# Calculated formation energy and volume per atom for crystals that contain nickel

The table holds the formation energy and volume per atom of 15 crystals that contain nickel. All values are my own calculations with PBE, run in VASP.

```
crystal      structure  formation energy (eV/atom)  volume per atom (Å³)
TaNiN2           P-6m2                      −0.198                 10.28
AlCdNi6C2       P4/mmm                      −0.140                 11.11
CoNi6PtSi4          Pm                      −0.537                 11.53
VCo2Ni2Si3          Pm                      −0.416                 11.71
Mg2Ni3B           R-3m                      −0.218                 11.84
TmNi12Pt3       P4/mmm                      −0.109                 12.51
Mn2Ni3Rh3        P-4m2                      −0.116                 12.53
Ti4Ni4Si3Ge         Pm                      −0.804                 13.43
Hf2CoNi3Si4      P-4m2                      −0.752                 13.58
TbNiCu8Au2    P6_3/mmc                      −0.152                 14.25
Ho3Ga2Ni6        Im-3m                      −0.564                 15.78
CrNiAs6P2        P-31c                      −0.079                 16.82
LaNi6Sn6        P6/mmm                      −0.260                 17.57
NaNi2PdSb2        Cmmm                      −0.177                 19.16
Tb3Ni2Ge2Sn       Cmcm                      −0.748                 20.50
```

The volume per atom and the formation energy appear unrelated here. I get a mean formation energy of −0.627 eV/atom for the 4 crystals that contain silicon and −0.251 eV/atom for the remaining ones.

I cannot tell from these calculations whether every one of these crystals can be made. Some are known only on paper.